Using UPET at the PET-OMat-S+D3(BJ) level, we have calculated the change in volume per atom and substitution energy of 8 cobalt-doped crystals, and the table below sets them side by side.

| crystal | crystal structure | defect | change in volume (%) | substitution energy (eV) |
|---|---|---|---|---|
| Mn4Al11 | P-1 | Co-doped, cell of 30 atoms | -0.3 | -0.3 |
| RuSb2 | Pnnm | Co-doped, cell of 24 atoms | -0.7 | 0.3 |
| RuAs2 | Pnnm | Co-doped, cell of 24 atoms | -1.2 | 0.3 |
| TiPtGe | half-Heusler | Co-doped, cell of 24 atoms | -2.0 | 0.6 |
| NiCu2 | fluorite | Co-doped, cell of 24 atoms | 0.2 | 0.7 |
| CuAg3Cl4 | P-43m | Co-doped, cell of 32 atoms | 0.3 | 0.8 |
| GaInS2 | P6_3mc | Co-doped, cell of 32 atoms | -1.8 | 1.8 |
| Ga2In2Se3S | P3m1 | Co-doped, cell of 32 atoms | -1.8 | 1.9 |

In this table, the change in volume per atom and the substitution energy show no clear relation to each other. The change in volume per atom is largest for Co-doped CuAg3Cl4, where it reaches 0.3 %, and smallest for Co-doped TiPtGe, where it comes to -2.0 %. Here the defects are neutral, and any atoms added or removed are exchanged with the pure elements when computing their energies.